**Crystals of space group R-3m and their lattice parameter a and Fermi velocity**

The table below lists the lattice parameter a and Fermi velocity of 6 crystals of space group R-3m, as calculated with r2SCAN+D4 in VASP.

```
crystal	a (Å)	mean Fermi velocity (×10⁵ m/s)
AgInTe2	4.235	5.76
InAgSe2	3.949	3.78
In2AsP	3.920	6.81
Al2AsP	3.604	6.96
AlSb	3.344	10.91
Ag	2.873	14.01
```

Of all the entries, Ag shows the highest Fermi velocity (14.01 ×10⁵ m/s) and InAgSe2 the lowest (3.78 ×10⁵ m/s). A higher Fermi velocity is usually accompanied by a smaller lattice parameter a in this table. An exception is AgInTe2 compared with InAgSe2. Its Fermi velocity is higher: 5.76 ×10⁵ m/s versus 3.78 ×10⁵ m/s. Its lattice parameter a is larger: 4.235 Å versus 3.949 Å.